On the band gap, ionisation energy and electron affinity of films with (100) faces

Set out below are the band gap, ionisation energy and electron affinity of 7 films with (100) faces. Every value was calculated with VASP 6.6.1, using PBE. The crystal structures had previously been relaxed with LDA.

| crystal | crystal structure | film | band gap (eV) | ionisation energy (eV) | electron affinity (eV) |
|---|---|---|---|---|---|
| Li2Bi2Se3S(100) | Imm2 | 14.0 Å | 0.770 | 4.788 | 4.019 |
| HfTiO4(100) | I-4m2 | 7.7 Å | 3.107 | 6.782 | 3.676 |
| ZnO(100) | P4_2/mnm | 8.3 Å | 1.164 | 5.433 | 4.269 |
| Li2LuCl5(100) | I4/m | 12.1 Å | 3.423 | 7.242 | 3.819 |
| Ga2S3(100) | Imm2 | 12.6 Å | 1.968 | 5.975 | 4.008 |
| Cs2TiIBrCl4(100) | I4mm | 14.8 Å | 1.291 | 6.063 | 4.773 |
| RbGaClF3(100) | – | 7 Å, Cl at the surface | 5.214 | 8.005 | 2.791 |

The electron affinity ranges from 2.791 eV for RbGaClF3(100) to 4.773 eV for Cs2TiIBrCl4(100). There is a general tendency for the band gap to be smaller in those crystals whose electron affinity is larger. Compare Cs2TiIBrCl4(100) with Li2Bi2Se3S(100). With 4.773 eV against 4.019 eV, Cs2TiIBrCl4(100) has a larger electron affinity, yet its band gap of 1.291 eV is larger than the 0.770 eV of Li2Bi2Se3S(100).